## Crystals that contain tellurium: density, mean nearest-neighbour distance and formation energy

I ran rev-vdW-DF2 calculations in VASP on 12 crystals that contain tellurium, and the table below collects their density, mean nearest-neighbour distance and formation energy. Mean atomic masses come from the chemical formulas and are not part of the computed results.

```
crystal,structure,mean atomic mass (u),density (g/cm³),mean nearest-neighbour distance (Å),formation energy (eV/atom)
Re3WTe8,Imm2,146.94,9.541,2.696,0.135
NbW3Te3Se5,P3m1,118.51,8.676,2.627,-0.415
ZrWTeSe3,P3m1,106.60,7.404,2.660,-0.718
Bi3SbTe4Se2,Pm,141.70,7.268,3.042,-0.270
CdBi2Sb2Te7,P3m1,138.92,7.051,3.062,-0.198
GaInGe2Te5,R3m,107.53,6.271,2.865,-0.166
Ge2SbAsTe5,P3m1,108.88,6.269,2.957,-0.079
AlSb2AsTe5,P3m1,109.27,6.141,2.970,-0.091
Zr2Te3Se,P3m1,107.37,6.100,2.850,-0.889
Nb4TeSe4S3,Cm,75.94,5.782,2.540,-0.939
Sc3SbTe6,R3m,102.22,5.592,2.906,-0.927
GaIn7Te4Se4,Pm,106.23,5.444,2.710,-0.366
```

The highest formation energy in the table belongs to Re3WTe8, at 0.135 eV/atom, and the lowest to Nb4TeSe4S3, at -0.939 eV/atom. Where the mean atomic mass is higher, the formation energy is usually higher too.

I note an exception in Bi3SbTe4Se2 and Ge2SbAsTe5. The mean atomic mass is 141.70 u for Bi3SbTe4Se2 and 108.88 u for Ge2SbAsTe5, and the formation energy is -0.270 eV/atom and -0.079 eV/atom, so the formation energy of Bi3SbTe4Se2 is lower. The tendency also fails for NbW3Te3Se5 and GaInGe2Te5. I get 118.51 u and 107.53 u for the mean atomic mass, so NbW3Te3Se5 has the higher mean atomic mass, but I get -0.415 eV/atom and -0.166 eV/atom for the formation energy, so its formation energy is lower. The mean atomic mass hardly differs between ZrWTeSe3 (106.60 u) and GaInGe2Te5 (107.53 u), while the formation energy does, at -0.718 eV/atom against -0.166 eV/atom. Mean formation energy: -0.600 eV/atom for the 6 crystals that contain selenium, -0.221 eV/atom for all others.